The table holds calculated substitution energy, distance to the site's neighbours and change in volume per atom. It covers 13 bismuth-doped crystals. The method is PET-OMat-S, and the program is UPET.

```
crystal      crystal structure                                                               defect  substitution energy (eV)  mean distance to neighbours (Å)  change in volume (%)
MgMn2Te3                 P-3m1                                           Bi-doped, cell of 36 atoms                     0.598                           3.1968                   3.5
BaMgSe2                   R-3m                                           Bi-doped, cell of 28 atoms                     3.128                           3.0355                   2.7
La3Si2                  P4/mbm                                           Bi-doped, cell of 30 atoms                    -0.125                           2.8981                   1.9
In4CuAg3Te8                P-4                                           Bi-doped, cell of 32 atoms                     1.138                           2.8495                   0.4
Si2Ge13Sn                 P3m1                                           Bi-doped, cell of 48 atoms                     1.128                           2.8151                   1.6
CaPd2Ge2                I4/mmm  Bi-doped, −1.5% biaxial strain in the (001) plane, cell of 25 atoms                     0.857                           2.7739                   2.4
GaAlSb2                  P-4m2                                           Bi-doped, cell of 32 atoms                     0.471                           2.7600                   0.7
Si5Ge6Sn                  P3m1                                           Bi-doped, cell of 48 atoms                     0.786                           2.7195                   0.7
SrHfO3                  I4/mcm                                           Bi-doped, cell of 40 atoms                     5.664                           2.6400                  -0.3
Zn5Be2Se3S4                R3m                                           Bi-doped, cell of 42 atoms                     3.416                           2.5686                   1.6
CaMgF4                  P4/mmm                                           Bi-doped, cell of 24 atoms                     7.421                           2.4922                   4.0
ZrHfTi2N4                I-4m2                                           Bi-doped, cell of 32 atoms                     7.429                           2.3801                   3.9
TaNbC2                   P-3m1                                           Bi-doped, cell of 32 atoms                     6.324                           2.3607                   2.8
```

The substitution energy ranges from -0.125 eV for Bi-doped La3Si2 to 7.429 eV for Bi-doped ZrHfTi2N4. Crystals with a larger distance to the site's neighbours mostly have a lower substitution energy. Bi-doped BaMgSe2 and Bi-doped GaAlSb2 run against this tendency. The distance to the site's neighbours of Bi-doped BaMgSe2 is larger, at 3.0355 Å against 2.7600 Å. Yet its substitution energy is higher, at 3.128 eV against 0.471 eV. A further case runs against the tendency. For Bi-doped In4CuAg3Te8, the distance to the site's neighbours is 2.8495 Å, and for Bi-doped Si5Ge6Sn it is 2.7195 Å. The substitution energy of Bi-doped In4CuAg3Te8 is higher, at 1.138 eV compared to 0.786 eV for Bi-doped Si5Ge6Sn. The 3 crystals that contain silicon have a mean substitution energy of 0.596 eV. The others have a mean of 3.645 eV.